# Table of outward shift of the neighbours and maximum shift of a host atom for point defects in crystals that contain arsenic

The outward shift of the neighbours and maximum shift of a host atom shown here were obtained from PBEsol calculations in the unnamed code for 10 point defects in crystals that contain arsenic.

| crystal | crystal structure | defect | mean outward shift of neighbours (Å) | max. shift of a host atom (Å) |
|---|---|---|---|---|
| Al2GaAs2P | P3m1 | As-on-Al antisite (next to 3 As and 1 P), cell of 24 atoms | 0.11 | 0.124 |
| Sn4As3 | R-3m | Sn vacancy (3-fold site), cell of 27 atoms | 0.05 | 0.300 |
| AuSnAs | C2 | As-on-Au antisite, cell of 36 atoms | 0.03 | 0.145 |
| TbCuAs2 | P4/nmm | Tb vacancy, cell of 31 atoms | -0.03 | 0.046 |
| Ba7Ga4As9 | Pmmn | Ba vacancy (7-fold site), cell of 39 atoms | -0.03 | 0.419 |
| Ga3In3SbAs5 | P3m1 | Sb-on-Ga antisite (site 1 of 3), cell of 48 atoms | 0.20 | 0.261 |
| Ni2SbAs | P-6m2 | Sb vacancy, cell of 31 atoms | 0.00 | 0.087 |
| Ca3Ag3SbAs2 | P-62m | Ca vacancy, cell of 26 atoms | -0.04 | 0.213 |
| Al2Ga3As5 | R3m | Ga-on-As antisite (site 1 of 5), cell of 40 atoms | 0.03 | 0.111 |
| BeCdGe2As4 | I-4 | Ge-on-As antisite, cell of 32 atoms | -0.01 | 0.096 |

Sorting the crystals by maximum shift of a host atom did not bring them into any recognisable order of outward shift of the neighbours.